The following values of distance to the site's neighbours and maximum gap near the Fermi level were computed for 9 lanthanum-doped crystals that contain oxygen. All calculations were performed with r2SCAN in VASP.

```
crystal,crystal structure,defect,mean distance to neighbours (Å),max. gap near the Fermi level (eV)
HfO2,Pca2_1,"La-doped, cell of 24 atoms",2.418,4.125
YAlO3,Imma,"La-doped, cell of 40 atoms",2.433,4.842
Y2TaNbO8,C2,"La-doped, cell of 24 atoms",2.461,4.157
MgCd3O4,Amm2,"La-doped, cell of 32 atoms",2.297,0.824
TiO2,I4_1/amd,"La-doped, cell of 30 atoms",2.310,2.260
YAuO2,P6_3/mmc,"La-doped, cell of 32 atoms",2.401,2.986
ScBiO3,R3c,"La-doped, cell of 30 atoms",2.386,3.127
MgZnO2,P4/mmm,"La-doped, cell of 32 atoms",2.344,1.935
LuVO4,I4_1/a,"La-doped, cell of 24 atoms",2.460,3.011
```

A tendency can be seen in the table: where the maximum gap near the Fermi level is larger, the distance to the site's neighbours is usually larger too. The trend does not hold for La-doped HfO2 and La-doped LuVO4: although La-doped HfO2 has the larger maximum gap near the Fermi level of the two (4.125 eV against 3.011 eV), its distance to the site's neighbours of 2.418 Å is smaller than the 2.460 Å of La-doped LuVO4. For the 3 crystals that contain yttrium, the maximum gap near the Fermi level averages 3.995 eV. The remaining crystals average 2.547 eV. At one end of the range lies La-doped YAlO3, whose maximum gap near the Fermi level of 4.842 eV is the largest in the table. At the other end lies La-doped MgCd3O4, with 0.824 eV.